For 9 films that contain gold the work function and density of states near the Fermi level were computed with r2SCAN, using VASP 6.6.1, and the results are listed below. The atomic positions and cell shapes were taken from a prior PBE relaxation.

```
crystal           crystal structure                     film  work function (eV)  DOS within 0.2 eV of the Fermi level (states/eV per atom)
Mg3Au(0001)                       –   8 Å, Mg at the surface                3.34                                                      0.397
LuAu(110)                 CsCl type                   20.0 Å                3.66                                                      0.544
AuSn4(001)                     Ccce                    6.6 Å                4.17                                                      0.376
Lu3AuHg2Sn3(110)                  –   7 Å, Hg at the surface                4.36                                                      0.503
YAuSn(10-10)                 P6_3mc                    8.2 Å                4.54                                                      0.440
ScAu2(001)                   I4/mmm                   17.6 Å                4.81                                                      0.545
AuPd(100)                    P4/nmm                    7.2 Å                4.98                                                      0.884
Ta2Au5(001)                       –  12 Å, Ta at the surface                5.01                                                      1.156
CoAuSe4(010)                 P2_1/c                    9.0 Å                5.23                                                      0.563
```

In most cases, a crystal whose work function is larger also has a density of states near the Fermi level that is higher. YAuSn(10-10) goes against this. Its work function is larger than that of LuAu(110) (4.54 eV against 3.66 eV), yet its density of states near the Fermi level is lower (0.440 states/eV per atom against 0.544 states/eV per atom). Splitting the table helps here: the 3 crystals that contain tin average 0.440 states/eV per atom in density of states near the Fermi level, the others 0.681 states/eV per atom.